## Calculated Fermi velocity, mean nearest-neighbour distance and formation energy of crystals of three elements

For 9 crystals of three elements, the Fermi velocity, mean nearest-neighbour distance and formation energy were calculated with r2SCAN. The calculations were run in VASP 6.6.1, and the results are collected in the table below.

\begin{tabular}{lrrr}
\hline
crystal & mean Fermi velocity (×10⁵ m/s) & mean nearest-neighbour distance (Å) & formation energy (eV/atom) \\
\hline
HfTaB2 (P4/mmm) & 8.3 & 2.34 & -0.613 \\
NbPtRu2 (Heusler) & 3.2 & 2.70 & -0.030 \\
GaCuTe2 (R-3m) & 6.6 & 2.80 & -0.106 \\
VMoN2 (Pmm2) & 3.8 & 2.11 & -0.933 \\
Li2LuMg (Heusler) & 3.3 & 3.05 & 0.105 \\
Al2NiRu (Heusler) & 4.4 & 2.53 & -0.740 \\
CuPd2Ge (Heusler) & 8.0 & 2.62 & -0.304 \\
ZnNi2C (Heusler) & 3.3 & 2.34 & 0.859 \\
AlBC (P-6m2) & 10.8 & 1.96 & 0.183 \\
\hline
\end{tabular}

The formation energy ranges from -0.933 eV/atom for VMoN2 to 0.859 eV/atom for ZnNi2C. In this table, the Fermi velocity and the formation energy show no clear relation.